## Table of density and mean nearest-neighbour distance for crystals of space group R3m

Calculations with LDA in CP2K 2026.2 provided the density and mean nearest-neighbour distance of the 17 crystals of space group R3m in the table. The mean atomic mass in the table is determined by the composition alone and is not an output of the calculations.

```
crystal,density (g/cm³),mean atomic mass (u),mean nearest-neighbour distance (Å)
Zn6CdO7,6.1,44.05,1.9595
GeSnC2,6.7,53.84,2.0059
Al4GeC2,3.5,29.23,2.0939
In2CS,5.6,68.43,2.2530
Ga3Sb2P5,4.8,60.76,2.4078
Si5Ge2Sn3,4.5,64.18,2.4345
MgCuPBr,4.2,49.68,2.4384
Al2Ga3SbAs4,4.9,68.46,2.4511
MgSnP2,3.5,51.24,2.4581
CdSnP2,4.9,73.27,2.4756
Al2In2SbAs3,5.0,78.77,2.5230
Cd4SnSeS4,6.2,77.56,2.7155
NaGaTeSe,4.3,74.82,2.7224
InSbTeSe2,6.5,104.42,2.8044
CsKSI3Br3,4.6,91.61,2.8249
ScBiTe3,6.9,127.35,2.9239
BiSb,8.6,165.37,2.9712
```

The mean nearest-neighbour distance tends to increase with the mean atomic mass: crystals whose mean atomic mass is higher mostly have a larger mean nearest-neighbour distance. An exception is In2CS: its mean atomic mass is higher than that of MgSnP2 (68.43 u against 51.24 u), yet its mean nearest-neighbour distance is smaller (2.2530 Å against 2.4581 Å). GeSnC2 and MgCuPBr also depart from the trend. GeSnC2 has the higher mean atomic mass (53.84 u against 49.68 u) but the smaller mean nearest-neighbour distance (2.0059 Å against 2.4384 Å). The largest mean nearest-neighbour distance in the table is found for BiSb, with 2.9712 Å. The smallest mean nearest-neighbour distance is that of Zn6CdO7, with 1.9595 Å. Measured volumes are generally slightly larger than those from LDA, and measured densities slightly lower.